Results of a calculation of minimum direct gap, electron affinity and ionisation energy for films with (110) faces

The table below lists the minimum direct gap, electron affinity and ionisation energy of 12 films with (110) faces, all of which were calculated with LDA in GPAW. Before these calculations, the crystal structures had been relaxed with PBEsol.

| crystal | crystal structure | film | minimum direct gap (eV) | electron affinity (eV) | ionisation energy (eV) |
|---|---|---|---|---|---|
| Ga2SbAs(110) | – | 9 Å, As at the surface | 0.66 | 4.39 | 4.9 |
| In5Sb2As3(110) | – | 11 Å, Sb at the surface | 0.31 | 4.37 | 4.7 |
| SnO2(110) | rutile | 13.5 Å | 0.72 | 7.06 | 7.7 |
| Pb2SeS(110) | P2/m | 3.7 Å | 0.38 | 3.84 | 4.2 |
| Na2Mg2SbAs(110) | Pmma | 6.7 Å | 0.57 | 3.91 | 4.4 |
| AlSb(110) | zinc blende | 4.4 Å | 1.50 | 3.98 | 5.3 |
| CsTlICl(110) | P4mm | 10.2 Å | 2.62 | 2.48 | 5.1 |
| TiSnS4(110) | Imma | 5.0 Å | 0.66 | 5.54 | 6.2 |
| ZnS(110) | zinc blende | 7.6 Å | 2.41 | 3.90 | 6.3 |
| SiGeO4(110) | C222_1 | 15.0 Å | 4.18 | 4.42 | 8.5 |
| SiO2(110) | C222_1 | 13.1 Å | 1.75 | 4.65 | 6.4 |
| GaN(110) | zinc blende | 11.1 Å | 1.70 | 4.47 | 6.1 |

The minimum direct gap and the ionisation energy broadly rise together: crystals whose minimum direct gap is larger usually also have a higher ionisation energy. One pair that departs from this trend is CsTlICl(110) and SnO2(110). Although the minimum direct gap of CsTlICl(110) is larger (2.62 eV compared with 0.72 eV), its ionisation energy of 5.1 eV is lower than the 7.7 eV found for SnO2(110). The mean minimum direct gap amounts to 0.51 eV among the 3 crystals that contain arsenic and to 1.77 eV among the remaining ones.